# Calculated minimum optical phonon frequency, density and maximum zone-centre phonon frequency without LO shift of crystals that contain carbon

Below are the minimum optical phonon frequency, density and maximum zone-centre phonon frequency without LO shift of 16 crystals that contain carbon, as calculated using PBEsol in VASP.

```
crystal   structure  min. optical phonon at Γ (cm⁻¹)  density (g/cm³)  max. phonon at Γ, no LO shift (cm⁻¹)
ZrMoCN         P3m1                           145.74             7.80                                   636
BeAl2C2       P-3m1                          −169.71             2.94                                   705
TaWCN           R3m                           126.18            15.20                                   759
Ti4CN2       I4/mmm                           237.71             5.09                                   729
CaC6          Pm-3m                          −821.78             3.10                                  1334
Nb3VC4        Pm-3m                           202.27             7.44                                   629
Zr4CN          Cmmm                            60.48             6.68                                   595
Li2CO3         C2/c                            91.23             2.11                                  1480
CaC2           C2/m                            92.44             2.26                                  1884
Ti3CN2         Immm                           251.58             5.35                                   660
NbSi3C4         R3m                            40.14             4.15                                   820
HfTi2CN2     I4/mmm                           188.37             8.40                                   654
CO2          P6_322                          −289.33             2.78                                  1346
SiCO4        C222_1                           107.16             2.82                                  1207
Hf2CN          R-3m                           128.37            13.49                                   666
TiHgCO         P3m1                           −43.84             7.74                                   674
```

At the top of the range for maximum zone-centre phonon frequency without LO shift is CaC2, with 1884 cm⁻¹. At the bottom is Zr4CN, with 595 cm⁻¹. A higher density tends to go with a lower maximum zone-centre phonon frequency without LO shift, although not in every case. TaWCN and Zr4CN are an exception: the density of TaWCN is higher (15.20 g/cm³ against 6.68 g/cm³), but its maximum zone-centre phonon frequency without LO shift of 759 cm⁻¹ is higher than that of Zr4CN (595 cm⁻¹). Hf2CN and Nb3VC4 are a further exception: Hf2CN has the higher density (13.49 g/cm³ against 7.44 g/cm³), yet its maximum zone-centre phonon frequency without LO shift, at 666 cm⁻¹, is higher than that of Nb3VC4 at 629 cm⁻¹. Splitting the table, the 7 crystals that contain nitrogen give a mean maximum zone-centre phonon frequency without LO shift of 671 cm⁻¹ and the others 1120 cm⁻¹. The phonon table reports imaginary frequencies as negative numbers. A structure showing such a value is not stable in the form considered.